The formation energy, density and volume per atom of 10 crystals that contain nickel appear in the table that follows. They come from calculations with PBEsol, carried out in VASP.

```
crystal            formation energy (eV/atom)  density (g/cm³)  volume per atom (Å³)
Cs3NiCl5 (I4/mcm)                     -1.5423              3.5                  33.2
CaNi4O8 (R-3m)                        -1.2186              4.4                  11.7
La2ZnNiO6 (R-3)                       -2.3800              7.3                  11.4
CoNiAs2 (Pmma)                        -0.3302              8.2                  13.5
Ni4SiGe (P-6)                         -0.4931              8.3                  11.1
ErNi2B2C (I4/mmm)                     -0.5231              8.4                  10.5
Al5Ni2Pt2Ir (Cm)                      -0.7736              9.7                  14.3
Mn3Ni2Pt (Pmma)                       -0.0299             10.3                  12.8
Ni6HgSn (R-3m)                         0.0001             11.1                  12.6
MnCo2Ni4Pt (Pmm2)                     -0.0174             11.2                  11.2
```

The largest volume per atom in the table belongs to Cs3NiCl5, at 33.2 Å³, and the smallest to ErNi2B2C, at 10.5 Å³. Knowing the volume per atom of a crystal in this table tells us little about its density.

Throughout, density is taken as the mean atomic mass divided by the volume per atom, and a factor of 1.6605 converts u per Å³ into g/cm³. Although La2ZnNiO6 and MnCo2Ni4Pt share practically the same volume per atom (11.4 Å³, 11.2 Å³), their densities of 7.3 g/cm³ and 11.2 g/cm³ are clearly apart.